## Band gaps of crystals of space group P2_1/c that contain oxygen

For 8 crystals of space group P2_1/c that contain oxygen, the band gaps were calculated at the HSE06@PBE level in GPAW 26.7.0. The results are tabulated below. The crystal structures had been relaxed with PBE beforehand. Unlike the other columns, the mean atomic mass came directly from the composition.

| crystal | mean atomic mass (u) | band gap (eV) |
|---|---|---|
| LiYO2 | 32.0 | 5.7 |
| ZrO2 | 41.1 | 5.6 |
| Y2ZrZnO6 | 43.0 | 5.0 |
| Na2TaSbO6 | 44.5 | 4.5 |
| HfSnO4 | 60.2 | 4.0 |
| Y2ZrHgO6 | 56.6 | 3.9 |
| Y2ZrCdO6 | 47.7 | 3.4 |
| TaNO | 70.3 | 3.3 |

The largest band gap in the table belonged to LiYO2, at 5.7 eV, and the smallest to TaNO, at 3.3 eV. As a rule, where the mean atomic mass was higher, the band gap was smaller. Against the tendency, HfSnO4 shows a higher mean atomic mass than Y2ZrCdO6 (60.2 u vs. 47.7 u), while its band gap is larger (4.0 eV vs. 3.4 eV). The band gap showed no steady direction down the group: Y2ZrZnO6 5.0 eV, Y2ZrCdO6 3.4 eV, Y2ZrHgO6 3.9 eV.